**Results for crystals of four elements: Debye temperature, formation energy and mean nearest-neighbour distance**

The table below lists the Debye temperature, formation energy and mean nearest-neighbour distance of 19 crystals of four elements, calculated with SevenNet-l3i5 in SevenNet 0.13.0.

```
crystal     structure  elastic Debye temperature (K)  formation energy (eV/atom)  mean nearest-neighbour distance (Å)
Mg2ZnCdSe4     P4/mmm                         287.79                     −0.8087                               2.7777
Mg2Zn2AgAu      P-6m2                         152.03                     −0.2662                               2.7369
ZnHg4Te4Se        I-4                         141.66                     −0.2389                               2.7126
MgCdPb2As4        I-4                         159.67                     −0.0722                               2.6925
Y6AlGaC2        Fm-3m                         355.12                     −0.4875                               2.6433
Zn6Te4SeS          P3                         211.67                     −0.5351                               2.5183
Zn2Ge2As3P         C2                         263.75                     −0.1856                               2.4182
YCoNi3B          C222                         412.40                     −0.4437                               2.2452
RbLaSn2O6      P4/mmm                         488.73                     −2.0941                               2.2191
NbMo3CN3         P3m1                         565.19                     −0.4436                               2.1929
Sc2AlInN4        Cmmm                         692.91                     −1.1325                               2.1766
Ti2SnPb3O9      P-3m1                         418.70                     −1.9811                               2.1109
LaTaN2F2       Cmc2_1                         288.74                     −2.2180                               2.1000
MgCdSn2O6          R3                         426.19                     −1.7475                               2.0946
Mg4ZnCdO6          Cm                         449.67                     −2.1551                               2.0079
KZr2AlO6         Amm2                         352.04                     −2.7896                               1.9820
Mg2TiGeO6        C2/m                         536.84                     −2.4137                               1.9621
MgAl4SnO8        C2/m                         625.40                     −2.4039                               1.9055
Al3In2CuO8         Cm                         468.04                     −2.1292                               1.9014
```

The formation energy and the mean nearest-neighbour distance tend to rise together: where the formation energy is higher, the mean nearest-neighbour distance is mostly larger too. Zn2Ge2As3P and Mg2ZnCdSe4 run against this tendency. Zn2Ge2As3P has the higher formation energy of the two (−0.1856 eV/atom and −0.8087 eV/atom), while its mean nearest-neighbour distance is smaller (2.4182 Å and 2.7777 Å). The highest formation energy in the table belongs to MgCdPb2As4 (−0.0722 eV/atom), the lowest to KZr2AlO6 (−2.7896 eV/atom).